# Distance to the site's neighbours, maximum gap near the Fermi level and change in volume per atom in point defects in crystals that contain magnesium

This table covers 16 point defects in crystals that contain magnesium. Its columns give the distance to the site's neighbours, maximum gap near the Fermi level and change in volume per atom. The numbers come from PBEsol calculations run in VASP 6.6.1.

```
crystal      crystal structure                                                              defect  mean distance to neighbours (Å)  max. gap near the Fermi level (eV)  change in volume (%)
MgScSe2I                 I-4m2                                          Mn-doped, cell of 25 atoms                             2.40                                 1.1                −2.117
Mg3Te2Se                 I-4m2                                                            6.67% Mn                             2.61                                 1.8                −0.712
Mg2SiSnN4                  I-4                                          Zn-doped, cell of 32 atoms                             2.05                                 2.0                −0.541
KNaMg2As2                 Pmm2  S-doped, −1.5% biaxial strain in the (100) plane, cell of 24 atoms                             2.57                                 0.8                 0.608
Na2MgZnAs2               P-4m2   Al-doped, −2% biaxial strain in the (001) plane, cell of 24 atoms                             2.77                                 0.5                 0.929
Mg3Zn5S8                    Pm                                          Al-doped, cell of 32 atoms                             2.31                                 2.2                 0.939
Mg4AsBr3Cl2              P-62m                                          Te-doped, cell of 30 atoms                             2.81                                 1.4                 1.176
MgCdTe2                  P-4m2                                                            12.5% In                             2.95                                 1.1                 1.237
Mg4ZnO5                   R-3m                                           H-doped, cell of 40 atoms                             2.18                                 3.6                 1.315
Mg4TeSeS2                 Imma                                          Br-doped, cell of 32 atoms                             2.95                                 0.8                 2.342
MgScGaO4                   R3m                                          Au-doped, cell of 28 atoms                             2.21                                 1.0                 2.506
MgAlInO4                   R3m                                          Ti-doped, cell of 28 atoms                             1.94                                 2.6                 2.624
Mg2OsH6                  Fm-3m                                          Na-doped, cell of 36 atoms                             2.38                                 3.1                 2.663
Mg2SiSnO6                   R3                                          Sb-doped, cell of 40 atoms                             2.09                                 2.7                 4.722
Mg4Zn3O7                   R3m                                                              25% Ag                             2.43                                 0.9                 4.802
Mg2TiO4                   Imma                                           P-doped, cell of 28 atoms                             2.42                                 0.9                 4.976
```

Let us start with the maximum gap near the Fermi level. H-doped Mg4ZnO5 has the largest maximum gap near the Fermi level in the table, at 3.6 eV. Al-doped Na2MgZnAs2 has the smallest, at 0.5 eV. Now compare the maximum gap near the Fermi level with the distance to the site's neighbours. Crystals with a larger maximum gap near the Fermi level mostly have a smaller distance to the site's neighbours. This is a tendency, not a strict rule. Be careful with this trend. For Te-doped Mg4AsBr3Cl2, the maximum gap near the Fermi level is 1.4 eV and the distance to the site's neighbours is 2.81 Å. For P-doped Mg2TiO4, the maximum gap near the Fermi level is 0.9 eV and the distance to the site's neighbours is 2.42 Å. Here the larger maximum gap near the Fermi level comes with a distance to the site's neighbours that is larger. Let us compare averages. The 3 crystals that contain arsenic have a mean maximum gap near the Fermi level of 0.9 eV. The rest have a mean maximum gap near the Fermi level of 1.8 eV.